Effective electron mass and band gap across crystals of three elements

For 7 crystals of three elements, we calculated the effective electron mass and band gap with r2SCAN+rVV10 in VASP, and the results are gathered in the table below. All structures had first been relaxed with PBEsol, and the calculations were then done on those structures. We should keep in mind that the mean atomic mass comes from the formula alone, not from the calculations.

```
crystal  structure  mean atomic mass (u)  electron mass (mₑ)  band gap (eV)
Tl2IBr      P4/mmm                153.89                 0.3            1.8
Au2GeS3         Cc                 93.79                 0.1            0.3
Ga2TeS2     I4_1md                 66.23                 0.4            2.4
Cu2GeS3         Cc                 49.32                 0.1            0.4
ScIn3O6      P-3m1                 48.54                 0.3            1.7
ScGaN2        P3m1                 35.67                 0.5            1.3
TaAl3O7     C222_1                 33.99                 1.0            3.4
```

Crystals with a larger band gap mostly have a larger effective electron mass as well, although this is a tendency rather than a strict rule. Compare Tl2IBr with ScGaN2. Although the band gap of Tl2IBr (1.8 eV) is larger than that of ScGaN2 (1.3 eV), the effective electron mass of Tl2IBr (0.3 mₑ) is smaller than that of ScGaN2 (0.5 mₑ). For the 3 crystals that contain sulfur, the mean band gap comes to 1.0 eV. The remaining crystals average 2.0 eV.